This table contains calculated maximum atomic spin moments for 11 crystals that contain tellurium. Method: PBE. Code: SIESTA 5.4.2. Structures: relaxed with PBEsol prior to these calculations. The column of mean atomic mass is obtained directly from the composition.

| crystal | structure | mean atomic mass (u) | max. spin moment of an atom (μB) |
|---|---|---|---|
| MnCdTe2 | P3m1 | 106 | 4.667 |
| MnPbTeS | R3m | 105 | 4.582 |
| MnCuTeSe | R3m | 81 | 3.920 |
| MnTeSe | P2_1/c | 87 | 3.588 |
| CdFeTeSe | R3m | 94 | 3.371 |
| CdFeTeS | Pmmm | 82 | 3.070 |
| CrFeTe2 | P-3m1 | 91 | 3.057 |
| CdFeTeO | Pmmm | 78 | 2.934 |
| FeCuTeSe | R3m | 81 | 2.692 |
| V3Te2Se | P-6m2 | 81 | 2.227 |
| Fe2TeC | Pmc2_1 | 63 | 0.691 |

MnCdTe2 has the largest maximum atomic spin moment in the table, 4.667 μB. The smallest is that of Fe2TeC, 0.691 μB. A larger maximum atomic spin moment mostly goes with a higher mean atomic mass in these crystals. A deviation: MnCuTeSe has maximum atomic spin moment 3.920 μB and mean atomic mass 81 u, while CrFeTe2 has maximum atomic spin moment 3.057 μB and mean atomic mass 91 u. Although the maximum atomic spin moment of MnCuTeSe is larger, its mean atomic mass is lower.